The table below gives the work function, mean nearest-neighbour distance and density of states near the Fermi level of 11 films that contain boron, calculated with PBE in VASP.

```
crystal        crystal structure                    film  work function (eV)  mean nearest-neighbour distance (Å)  DOS within 0.2 eV of the Fermi level (states/eV per atom)
ZrTaB2(10-10)               R-3m                   5.8 Å               4.237                               2.1183                                                       0.65
Mo3B2(100)                P4/mbm                   6.0 Å               4.509                               2.0990                                                       0.50
VB(110)                rock salt                   7.6 Å               4.308                               2.0990                                                       0.77
TiVBC(110)                     –  8 Å, Ti at the surface               4.579                               2.0942                                                       0.33
Ni2B(101)                 I4/mcm                   8.1 Å               4.832                               2.0470                                                       0.63
WB(110)                 I4_1/amd                   6.7 Å               4.623                               2.0170                                                       0.48
TiBeB(11-20)               P-6m2                   6.6 Å               4.146                               2.0015                                                       0.78
FeB(001)                    Cmcm                   8.8 Å               4.962                               1.9424                                                       0.82
FeNiB2(010)                 Amm2                   8.7 Å               4.627                               1.9342                                                       0.53
Co2NiB3(100)                   –  8 Å, Ni at the surface               4.522                               1.9261                                                       0.44
CoB(100)                    Pnma                   5.2 Å               4.327                               1.9005                                                       0.83
```

The density of states near the Fermi level runs from 0.33 states/eV per atom for TiVBC(110) up to 0.83 states/eV per atom for CoB(100). Sorting the table by density of states near the Fermi level does not put the work function in any recognisable order.